This table holds calculated density of states near the Fermi level and Fermi velocity for 13 crystals of two elements. The calculations used BLYP as implemented in SIESTA. The structures used here were first relaxed with PBEsol. Unlike the other columns, the mean atomic mass follows directly from the formula.

| crystal | mean atomic mass (u) | DOS within 0.2 eV of the Fermi level (states/eV per atom) | mean Fermi velocity (×10⁵ m/s) |
|---|---|---|---|
| HfRh3 (Cu3Au type) | 122 | 0.862 | 4.5 |
| AlPb (C2/m) | 117 | 0.430 | 11.1 |
| NbCd3 (Cu3Au type) | 108 | 0.426 | 4.8 |
| NbPd3 (I4/mmm) | 103 | 0.501 | 4.5 |
| ZrBr2 (fluorite) | 84 | 2.029 | 1.6 |
| CoAg (R-3m) | 83 | 1.077 | 3.3 |
| Ni3Sn (Cu3Au type) | 74 | 0.674 | 1.5 |
| CoCu3 (Cmmm) | 62 | 0.669 | 3.5 |
| FeNi (R-3m) | 57 | 0.842 | 3.7 |
| Ti2Co (I4/mmm) | 52 | 0.867 | 2.8 |
| Fe3Si (Fm-3m) | 49 | 0.709 | 2.7 |
| NiB (Cmcm) | 35 | 0.283 | 4.8 |
| ScB2 (P6/mmm) | 22 | 0.301 | 5.8 |

Where the Fermi velocity is higher, the density of states near the Fermi level is usually lower. One case against the trend: for CoAg the Fermi velocity is 3.3 ×10⁵ m/s and the density of states near the Fermi level is 1.077 states/eV per atom, for Ni3Sn the Fermi velocity is 1.5 ×10⁵ m/s and the density of states near the Fermi level is 0.674 states/eV per atom. The higher Fermi velocity here comes with the higher density of states near the Fermi level. HfRh3 compared with CoCu3 is an exception too. Although the Fermi velocity of HfRh3 is higher (4.5 ×10⁵ m/s against 3.5 ×10⁵ m/s), its density of states near the Fermi level is higher: 0.862 states/eV per atom against 0.669 states/eV per atom. For AlPb the Fermi velocity is 11.1 ×10⁵ m/s, the highest Fermi velocity listed. For Ni3Sn it is 1.5 ×10⁵ m/s, the lowest Fermi velocity listed.